This table holds band gap and volume per atom for 10 crystals that contain hafnium. The values come from TPSS calculations run in VASP.

| crystal | band gap (eV) | volume per atom (Å³) |
|---|---|---|
| HfVF6 (Fm-3m) | 1.88 | 16.84 |
| Ba2ZrHfO6 (P4/mmm) | 3.40 | 14.77 |
| HfTiPb2O6 (Fm-3m) | 2.46 | 13.10 |
| HfTiSn2O6 (Fm-3m) | 1.79 | 13.00 |
| HfTaB2 (P4/mmm) | 0.00 | 12.86 |
| HfTiGe2O6 (Fm-3m) | 1.77 | 12.50 |
| ZrHfTaNbO8 (Cmm2) | 0.00 | 12.45 |
| Hf3TaC4 (Pm-3m) | 0.00 | 12.09 |
| Zr3Hf3CN5 (Cm) | 0.00 | 12.02 |
| HfMoN2 (P312) | 0.00 | 10.94 |

- Of all entries, HfVF6 has the largest volume per atom (16.84 Å³) and HfMoN2 the smallest volume per atom (10.94 Å³).
- The volume per atom and the band gap tend to rise together: a larger volume per atom usually comes with a larger band gap.
- HfVF6 and Ba2ZrHfO6 go against this. The volume per atom is 16.84 Å³ for HfVF6 and 14.77 Å³ for Ba2ZrHfO6, while the band gap is 1.88 eV for HfVF6 and 3.40 eV for Ba2ZrHfO6, so HfVF6 has the smaller band gap despite its larger volume per atom.